### Calculated lattice parameter a, formation energy and density for crystals of space group P4/mbm

For 8 crystals of space group P4/mbm, the lattice parameter a, formation energy and density were calculated with mBEEF, using VASP. The results are collected in the table that follows. Unlike the other columns, the mean atomic mass was not calculated but derived from each formula.

```
crystal   a (Å)  formation energy (eV/atom)  density (g/cm³)  mean atomic mass (u)
Hf3B2     6.391                     −0.4373            13.11                   111
Zr2TaSi2  6.799                     −0.8063             8.05                    84
SnSeS     6.251                     −0.0885             5.21                    77
Al2Mo3    6.703                      0.0048             7.58                    68
Mo3C2     6.072                      0.3274             9.58                    62
Mo3B2     5.980                     −0.3234             9.17                    62
GeSeS     5.995                      0.1506             4.87                    61
Nb3B2     6.166                     −0.6415             8.01                    60
```

The lattice parameter a ranges from 5.980 Å for Mo3B2 to 6.799 Å for Zr2TaSi2. As a rule, though not without exceptions, the mean atomic mass rises with the lattice parameter a. The tendency does not hold everywhere. For Nb3B2, the lattice parameter a is 6.166 Å, above the 5.980 Å of Mo3B2, but the mean atomic mass of Nb3B2, 60 u, is lower than that of Mo3B2, 62 u.